### Computed ionisation energy and electron affinity of selected films with (100) faces

Using CP2K 2026.2 with PBE+D4, the ionisation energy and electron affinity of 6 films with (100) faces were calculated, and they are listed in the following table. The crystal structures had been relaxed with r2SCAN before these calculations.

```
crystal        crystal structure    film  ionisation energy (eV)  electron affinity (eV)
Na2TeO3(100)                Pma2  21.2 Å                   4.054                     1.5
LaLuO3(100)               P2_1/m  11.9 Å                   5.193                     1.9
NaCuSe(100)               P4/nmm  10.1 Å                   3.522                     3.5
AlGa2Sb3(100)              I-4m2   6.6 Å                   4.753                     4.6
KAgSb2S4(100)                 C2   6.8 Å                   4.854                     3.2
AlGa4P5(100)                Imm2   7.8 Å                   5.444                     4.1
```

No clear connection between the ionisation energy and the electron affinity can be seen in this table. AlGa2Sb3(100) has the largest electron affinity in the table, 4.6 eV, and Na2TeO3(100) has the smallest, 1.5 eV.